Results for crystals of space group Pmmn: density and mean nearest-neighbour distance

We calculated density and mean nearest-neighbour distance for 8 crystals of space group Pmmn. The runs used PET-OMat-S in UPET. Results are in the table. Note on the mass column: it is taken from the formula and was not calculated.

```
crystal	density (g/cm³)	mean nearest-neighbour distance (Å)	mean atomic mass (u)
AlNi	5.68	2.457	42.84
ZrHfO4	8.10	2.069	55.62
VNi4Mo	8.92	2.527	63.61
Ni3Mo	9.57	2.517	68.01
Ni3Sb	9.61	2.581	74.46
HfNbN2	11.02	2.241	74.85
Cu3Pb	10.24	2.583	99.46
SnPbTeS	6.72	2.992	121.39
```

Sorting by mean nearest-neighbour distance roughly sorts by mean atomic mass too. A larger mean nearest-neighbour distance mostly means a higher mean atomic mass. Compare VNi4Mo and HfNbN2. Mean nearest-neighbour distance: 2.527 Å and 2.241 Å. Mean atomic mass: 63.61 u and 74.85 u. So VNi4Mo has the larger mean nearest-neighbour distance but the lower mean atomic mass. SnPbTeS has the largest mean nearest-neighbour distance in the table, at 2.992 Å. ZrHfO4 has the smallest, at 2.069 Å.